# A table of mean nearest-neighbour distance, maximum zone-centre phonon frequency without LO shift and minimum optical phonon frequency for crystals that contain oxygen

The table below lists the mean nearest-neighbour distance, maximum zone-centre phonon frequency without LO shift and minimum optical phonon frequency of 14 crystals that contain oxygen, all calculated with PET-OMAD-S+D3(BJ) in UPET 0.3.1.

| crystal | structure | mean nearest-neighbour distance (Å) | max. phonon at Γ, no LO shift (cm⁻¹) | min. optical phonon at Γ (cm⁻¹) |
|---|---|---|---|---|
| CO2 | R-3c | 1.169 | 2379.84 | 11 |
| TaSbO5 | I4mm | 1.896 | 1002.47 | -146 |
| FeC5O5 | C2/c | 1.209 | 2095.00 | 42 |
| KLaMgTeO6 | F-43m | 2.129 | 809.76 | -209 |
| BeO | P4_2/mnm | 1.609 | 975.27 | 152 |
| PbO2 | Pbcn | 2.133 | 601.11 | 72 |
| SiO2 | Fd-3m | 1.607 | 1187.17 | -96 |
| N2O | Pnma | 1.152 | 2336.41 | -76 |
| Li2BiSbO6 | R3 | 2.021 | 610.72 | 110 |
| Li2VBiO6 | R3 | 1.903 | 751.01 | 138 |
| YAlO3 | P3m1 | 1.965 | 717.59 | 146 |
| NiO2 | P-3m1 | 1.856 | 642.38 | 482 |
| BaO | P6_3/mmc | 2.573 | 278.01 | 69 |
| InAgW2O8 | P2 | 1.905 | 866.44 | 75 |

The table spans mean nearest-neighbour distance values from 1.152 Å for N2O up to 2.573 Å for BaO. Crystals with a larger mean nearest-neighbour distance tend to have a lower maximum zone-centre phonon frequency without LO shift, though there are exceptions. Counterexample: KLaMgTeO6, mean nearest-neighbour distance 2.129 Å, maximum zone-centre phonon frequency without LO shift 809.76 cm⁻¹, against NiO2, mean nearest-neighbour distance 1.856 Å, maximum zone-centre phonon frequency without LO shift 642.38 cm⁻¹. The mean nearest-neighbour distance is larger for KLaMgTeO6, the maximum zone-centre phonon frequency without LO shift higher.

In the phonon table, a negative frequency stands for an imaginary one. It means the structure is not stable in this form. Whether every one of these crystals can be synthesised is not something these calculations answer, and a few are purely hypothetical.